# Change in volume per atom and distance to the site's neighbours of point defects in crystals that contain phosphorus from calculation

In what follows, 18 point defects in crystals that contain phosphorus are compared by their change in volume per atom and distance to the site's neighbours, all calculated with PBEsol in ABINIT.

```
crystal     crystal structure                                                               defect  change in volume (%)  mean distance to neighbours (Å)
Ga3PN2                 P6_3mc                                                                25% C                   0.6                           1.9910
NbPO5                  P4/nmm                                           Hf-doped, cell of 28 atoms                   1.1                           2.0234
Ga2InBP4                 Pmm2                                                               25% Zn                  −1.1                           2.2959
GaBP2                    P3m1  S-doped, +0.5% biaxial strain in the (0001) plane, cell of 36 atoms                  −0.2                           2.3507
Al3Ga3PN5                  P1                                                                20% S                  10.6                           2.3557
Ga3AsP2                  P3m1                                           Si-doped, cell of 24 atoms                   0.6                           2.3769
Ga2SbP                  P-4m2                                                             12.5% Ge                   0.4                           2.3871
Ga6As5P                  P3m1                                                               20% Si                  −0.6                           2.4371
Ca2SnP2Cl2                 Pm                                                               25% Si                   0.6                           2.5015
GaP               zinc blende                                           Se-doped, cell of 32 atoms                   1.1                           2.5220
Ti2PBr                  P-6m2                                                                25% S                  −2.5                           2.5599
ScP                 rock salt                                                               25% Zr                  −0.5                           2.6198
AlInSbP                    Cm                   25% Hg, +2.25% biaxial strain in the (11-20) plane                  −1.5                           2.6303
AlIn3P4                 P-42m                      25% Se, −2.4% biaxial strain in the (001) plane                   4.1                           2.6525
In2AsP                  P-4m2                                                               25% Pb                   6.2                           2.7010
GaIn3SbP3                Pmm2                                                             16.7% Sn                   0.7                           2.7227
GaIn3P4                 P-43m                                                               25% Te                  11.5                           2.8551
K4HgP2                   R-3m                                           Ba-doped, cell of 28 atoms                  −0.2                           3.6496
```

Between Ga3PN2 with 25% C and Ba-doped K4HgP2 lies the full spread in distance to the site's neighbours, from 1.9910 Å to 3.6496 Å. Within this set, knowing the distance to the site's neighbours gives no clear indication of the change in volume per atom. Despite almost equal distances to the site's neighbours, 2.3557 Å for Al3Ga3PN5 with 20% S and 2.3769 Å for Si-doped Ga3AsP2, the two differ clearly in change in volume per atom: 10.6 % against 0.6 %.